Worked example with crystals that contain oxygen and their volume per atom and band gap

For this exercise we took 11 crystals that contain oxygen and calculated their volume per atom and band gap with r2SCAN, using the unnamed plane-wave code. The results are in the table.

| crystal | volume per atom (Å³) | band gap (eV) |
|---|---|---|
| IrWO4 (P-42_1m) | 11.1 | 0.0 |
| Nb2O5 (Pbam) | 17.2 | 3.0 |
| LiTiO2 (R-3m) | 9.0 | 0.0 |
| Ca2In2O5 (I4/mmm) | 15.1 | 0.0 |
| TiPbTeO2 (I4mm) | 17.8 | 0.0 |
| LaScO3 (cubic perovskite) | 13.3 | 3.3 |
| ThSO (P4/nmm) | 17.9 | 1.5 |
| SrCaZrTiO6 (P-42c) | 12.5 | 3.2 |
| CdSnO2 (P4mm) | 17.3 | 0.8 |
| ReMoO6 (Cmmm) | 14.7 | 0.0 |
| Li8SnO6 (P6_3cm) | 9.8 | 3.0 |

We also compared the band gap with the volume per atom, but in this table the two showed no clear relation. The largest volume per atom in the table belonged to ThSO, with 17.9 Å³, and the smallest to LiTiO2, with 9.0 Å³.